Results for crystals that contain silicon: density, refractive index at 193 nm, extinction coefficient at 193 nm and reflectance at 589 nm

Listed below are 6 crystals that contain silicon with their density, refractive index at 193 nm, extinction coefficient at 193 nm and reflectance at 589 nm. All values were calculated with r2SCAN, using VASP 6.6.1.

| crystal | structure | density (g/cm³) | refractive index at 193 nm | extinction coefficient at 193 nm | reflectance at 589 nm (%) |
|---|---|---|---|---|---|
| Sr2SiGeO6 | P4/mmm | 5.926 | 2.11 | 0.1 | 11.4 |
| Zn2Cu4SiGeSe8 | Amm2 | 5.405 | 2.44 | 1.7 | 26.8 |
| CuSiAsS | R3m | 4.338 | 2.02 | 2.2 | 31.8 |
| RuSi2 | P4/mmm | 6.088 | 2.75 | 2.6 | 34.5 |
| MoSiGe | P3_212 | 7.684 | 2.34 | 3.6 | 53.1 |
| Mo2Si | P-31m | 6.913 | 1.24 | 2.6 | 55.0 |

As a rule, though with exceptions, a crystal with a higher density here also has a higher extinction coefficient at 193 nm. Sr2SiGeO6 goes against this. Its density is higher than that of CuSiAsS (5.926 g/cm³ against 4.338 g/cm³), yet its extinction coefficient at 193 nm is lower (0.1 against 2.2). The lowest density is that of CuSiAsS, 4.338 g/cm³. The highest is that of MoSiGe, 7.684 g/cm³.